## Calculated band gap, effective hole mass, effective electron mass and mean nearest-neighbour distance of crystals that contain aluminium

Given below are band gap, effective hole mass, effective electron mass and mean nearest-neighbour distance of 11 crystals that contain aluminium, as calculated with HSE06 using VASP 6.6.1.

```
crystal	band gap (eV)	hole mass (mₑ)	electron mass (mₑ)	mean nearest-neighbour distance (Å)
InAlSb2 (P3m1)	1.085	0.153	0.116	2.71
AlCuHg2Se4 (I-4)	0.873	0.229	0.085	2.48
AlGaCu2Te4 (Pc)	1.526	0.262	0.140	2.61
AlAgTe2 (I-42d)	2.074	0.332	0.140	2.67
LiAlCd2Te4 (I-42m)	2.385	0.348	0.163	2.70
AlCd2AgTe4 (I-42m)	1.760	0.350	0.120	2.71
NbAlPb2O6 (Fm-3m)	3.672	0.424	0.576	2.10
Al4SeC2S (I-4)	2.295	0.449	0.307	2.08
MgZrAlIr (F-43m)	1.459	0.561	1.138	2.77
Al2Ag2S3O (C2)	2.987	1.628	0.297	2.11
Mg2AlAgS4 (I-42m)	3.553	1.648	0.253	2.35
```

Where the band gap is larger, the effective hole mass is usually larger as well. Against this trend, the effective hole mass of LiAlCd2Te4 (0.348 mₑ) is smaller than that of MgZrAlIr (0.561 mₑ), even though the band gap of LiAlCd2Te4 (2.385 eV) is larger than that of MgZrAlIr (1.459 eV).